Debye temperature, formation energy and volume per atom of crystals that contain hafnium

This table lists the Debye temperature, formation energy and volume per atom of 13 crystals that contain hafnium. We calculate all values with MACE-MPA-0+D3(BJ) in MACE 0.3.16.

| crystal | structure | elastic Debye temperature (K) | formation energy (eV/atom) | volume per atom (Å³) |
|---|---|---|---|---|
| ZrHfSiGeO8 | I-4 | 575.1 | −3.073 | 10.3 |
| HfGe2SnO8 | Cmm2 | 563.5 | −2.307 | 10.9 |
| HfTiSn2S8 | C2/m | 299.9 | −1.009 | 21.9 |
| ZrHfSN2 | Cm | 381.8 | −1.762 | 13.9 |
| Ba3Hf2SnO9 | P4/mmm | 472.0 | −3.238 | 14.5 |
| HfSiGe2N4O2 | P1 | 388.8 | −1.280 | 14.4 |
| Ba3HfSn2O9 | P-3m1 | 472.7 | −2.860 | 14.4 |
| ZrHfGe2O8 | I-4 | 553.0 | −2.820 | 10.5 |
| KScHf2O6 | Amm2 | 450.6 | −3.343 | 13.8 |
| HfZn2SnO6 | R3 | 473.9 | −2.301 | 11.6 |
| HfIn2GeO7 | Cm | 340.8 | −2.281 | 14.3 |
| HfZnAl2N4 | Pm | 523.1 | −1.231 | 11.9 |
| ZrHfN2O | Cm | 440.8 | −2.269 | 12.0 |

The Debye temperature ranges from 299.9 K for HfTiSn2S8 to 575.1 K for ZrHfSiGeO8. In most cases, a crystal whose volume per atom is larger has a lower Debye temperature. Ba3Hf2SnO9 and ZrHfSN2 run against this tendency: Ba3Hf2SnO9 has the larger volume per atom (14.5 Å³ against 13.9 Å³), yet its Debye temperature is higher (472.0 K against 381.8 K). Whether all of these crystals can be made lies outside what these calculations show. Some are known only on paper.